### Computed maximum atomic spin moment and density of states near the Fermi level across crystals of space group P2/m

For 8 crystals of space group P2/m, the table gives maximum atomic spin moment and density of states near the Fermi level. The values come from PBE calculations that I run in CP2K 2026.2. For the structures, I rely on relaxations done with rev-vdW-DF2 before the present calculations. Unlike the other columns, the mean atomic mass follows directly from the formula.

```
crystal     mean atomic mass (u)  max. spin moment of an atom (μB)  DOS within 0.2 eV of the Fermi level (states/eV per atom)
NbCrSe2S2                     61                              2.86                                                        0.4
CrPtTe4                      126                              3.36                                                        0.4
NbCrSe4                       77                              2.96                                                        0.4
CrPtS4                        63                              2.93                                                        0.4
HfVTe4                       123                              2.01                                                        0.5
NbFeSe2S2                     62                              0.00                                                        0.6
NbFeTe2Se2                    94                              0.00                                                        0.8
NbCrTe4                      109                              0.04                                                        0.9
```

The maximum atomic spin moment and the density of states near the Fermi level mostly run against each other. A larger maximum atomic spin moment usually comes with a lower density of states near the Fermi level. NbCrTe4 and NbFeSe2S2 go against this: NbCrTe4 has the larger maximum atomic spin moment (0.04 μB against 0.00 μB), yet its density of states near the Fermi level is higher, 0.9 states/eV per atom against 0.6 states/eV per atom. The mean density of states near the Fermi level is 0.7 states/eV per atom among the crystals that contain tellurium (there are 4) and 0.5 states/eV per atom among the others.